### Mean nearest-neighbour distance, surface energy, ionisation energy and minimum direct gap in a set of films with (001) faces

What follows is a table of mean nearest-neighbour distance, surface energy, ionisation energy and minimum direct gap for 11 films with (001) faces, computed with r2SCAN in VASP.

```
crystal       crystal structure    film  mean nearest-neighbour distance (Å)  surface energy (J/m²)  ionisation energy (eV)  minimum direct gap (eV)
PtSbAs(001)               P2_13  12.4 Å                                2.525                  1.001                   4.962                     0.15
AlN(001)              rock salt   6.1 Å                                2.002                  1.556                   5.006                     3.75
MgTe(001)             rock salt  11.9 Å                                2.872                  0.267                   5.275                     1.60
MgTi2O5(001)               Cmcm  15.0 Å                                1.860                  1.410                   6.338                     3.06
Na3SbS4(001)              I-43m  17.8 Å                                2.561                  0.276                   6.470                     2.50
Ag2CO3(001)              P2_1/m  14.8 Å                                1.578                  0.522                   6.478                     1.16
ZnS(001)               P4_2/mnm   3.8 Å                                2.197                  0.504                   6.715                     3.82
TiO2(001)                  Pbcn   9.8 Å                                1.837                  1.308                   7.280                     2.89
BeO(001)               P4_2/mnm  10.8 Å                                1.582                  1.951                   7.304                     6.22
HfO2(001)                  Pbca   5.0 Å                                1.998                  1.824                   7.656                     3.80
ZnF2(001)                rutile   7.8 Å                                1.940                  0.882                   7.696                     4.28
```

- ZnF2(001) has the highest ionisation energy here (7.696 eV), and PtSbAs(001) the lowest (4.962 eV).
- Mostly, the crystals with a higher ionisation energy also show a larger minimum direct gap.
- Ag2CO3(001) goes against this: its ionisation energy is higher than that of AlN(001) (6.478 eV against 5.006 eV), yet its minimum direct gap is smaller, 1.16 eV against 3.75 eV.
- The 5 crystals that contain oxygen have a mean ionisation energy of 7.011 eV, the others one of 6.021 eV.
- With ionisation energy values of 7.280 eV and 7.304 eV, TiO2(001) and BeO(001) are nearly matched, whereas their minimum direct gap comes out at 2.89 eV and 6.22 eV.